**Computed density, maximum atomic spin moment and volume per atom for crystals that contain iron**

I calculated the density, maximum atomic spin moment and volume per atom of 9 crystals that contain iron with PBEsol, using GPAW 26.7.0, and collect the results in the table below. I obtained the mean atomic mass from the chemical formula alone, not from the calculations.

| crystal | structure | density (g/cm³) | mean atomic mass (u) | max. spin moment of an atom (μB) | volume per atom (Å³) |
|---|---|---|---|---|---|
| FeRu3 | Cu3Au type | 11.7 | 89.8 | 1.3 | 12.7 |
| FeAg | P4/mmm | 9.5 | 81.9 | 2.8 | 14.3 |
| In6FeMo | C2/m | 8.9 | 105.1 | 2.4 | 19.6 |
| Mn2Fe3Co3 | Pmmm | 8.6 | 56.8 | 2.5 | 11.0 |
| Fe2GeO | Cmmm | 7.2 | 50.1 | 2.4 | 11.6 |
| FeCuPt2F12 | P-1 | 6.0 | 46.1 | 3.9 | 12.8 |
| FeOF | Pmn2_1 | 4.7 | 30.3 | 3.5 | 10.7 |
| BaFe2P2Cl2 | C2/m | 4.5 | 54.6 | 1.3 | 20.0 |
| FeHO2 | C2/c | 4.3 | 22.2 | 3.6 | 8.7 |

On the whole, the maximum atomic spin moment falls as the mean atomic mass rises: where the mean atomic mass is higher, the maximum atomic spin moment is mostly smaller. I find a departure from this tendency in FeAg and Fe2GeO. The mean atomic mass is 81.9 u for FeAg and 50.1 u for Fe2GeO, so it is higher for FeAg, yet the maximum atomic spin moment of FeAg, 2.8 μB, is larger than the 2.4 μB of Fe2GeO. The mean maximum atomic spin moment is 3.2 μB among the 3 crystals that contain oxygen and 2.4 μB among those that do not.